Point defects in crystals that contain caesium: maximum atomic spin moment and maximum gap near the Fermi level

The table below lists the calculated maximum atomic spin moment and maximum gap near the Fermi level of 8 point defects in crystals that contain caesium. All values were obtained with PBEsol in CP2K. Structural relaxation had been done separately, with r2SCAN, prior to the calculations reported here.

| crystal | crystal structure | defect | max. spin moment of an atom (μB) | max. gap near the Fermi level (eV) |
|---|---|---|---|---|
| Cs2PdC2 | P-3m1 | Ga-doped, cell of 30 atoms | 0.43 | 0.9 |
| Cs2PtCl3F3 | Fmm2 | Cl vacancy (site 2 of 2), cell of 35 atoms | 0.67 | 1.1 |
| CsAgC2 | P4_2/mmc | As-doped, cell of 32 atoms | 0.51 | 1.8 |
| Cs3NbO8 | I-42m | Cs vacancy (12-fold site), cell of 47 atoms | 0.11 | 2.7 |
| CsSbP2O8 | P-3 | 4.17% N | 0.88 | 2.7 |
| Cs3RbBr4 | Im-3m | Se-doped, cell of 32 atoms | 0.91 | 3.1 |
| Cs2LiYCl6 | Fm-3m | Cl vacancy, cell of 29 atoms | 0.71 | 3.8 |
| Cs2NaYF6 | Fm-3m | 8.33% S | 0.95 | 4.0 |

When the crystals are compared pairwise, the one with the larger maximum atomic spin moment mostly has the larger maximum gap near the Fermi level too. Not every pair follows the rule. For the Cl vacancy in Cs2PtCl3F3 the maximum atomic spin moment is 0.67 μB and for the Cs vacancy in Cs3NbO8 it is 0.11 μB, yet the maximum gap near the Fermi level of the Cl vacancy in Cs2PtCl3F3 (1.1 eV) is smaller than that of the Cs vacancy in Cs3NbO8 (2.7 eV).